For 10 crystals that contain oxygen, the density and volume per atom were calculated with LDA using VASP, and the results are given in the table. The mean atomic mass is not a result of the calculations but follows directly from the chemical formula.

```
crystal   structure  mean atomic mass (u)  density (g/cm³)  volume per atom (Å³)
RbCdCO3F      P-6m2                 39.55             4.76                 13.80
Y2Ti2O7       Fd-3m                 35.05             5.17                 11.25
SrO       rock salt                 51.81             5.26                 16.34
CuO          P4/nmm                 39.77             5.95                 11.10
WO3       ReO3 type                 57.96             7.08                 13.59
SnO2           Pbcn                 50.24             7.15                 11.66
LiTaO3          R3c                 47.18             7.70                 10.17
BiO             R3m                112.49             9.18                 20.34
WO2        P4_2/mnm                 71.95            11.04                 10.82
HfO2       P4_2/nmc                 70.16            11.11                 10.49
```

Values of the density range from 4.76 g/cm³ for RbCdCO3F to 11.11 g/cm³ for HfO2. A broad positive relation between mean atomic mass and density is seen: the crystals with a higher mean atomic mass mostly show a higher density. The tendency does not hold for SrO and LiTaO3. With a mean atomic mass of 51.81 u, SrO exceeds LiTaO3 (47.18 u), but its density, 5.26 g/cm³, is lower than that of LiTaO3, 7.70 g/cm³. For SrO, a higher mean atomic mass is found than for LiTaO3, yet its density is lower. Its atoms take up more room, at 16.34 Å³ against 10.17 Å³, and this accounts for the difference. The tendency is also broken by BiO and HfO2. The mean atomic mass of BiO (112.49 u) is higher than that of HfO2 (70.16 u), but the density of BiO (9.18 g/cm³) is lower than the 11.11 g/cm³ reported for HfO2. That BiO is less dense than HfO2 despite its heavier atoms follows from the volume per atom: 20.34 Å³ for BiO, compared with 10.49 Å³ for HfO2.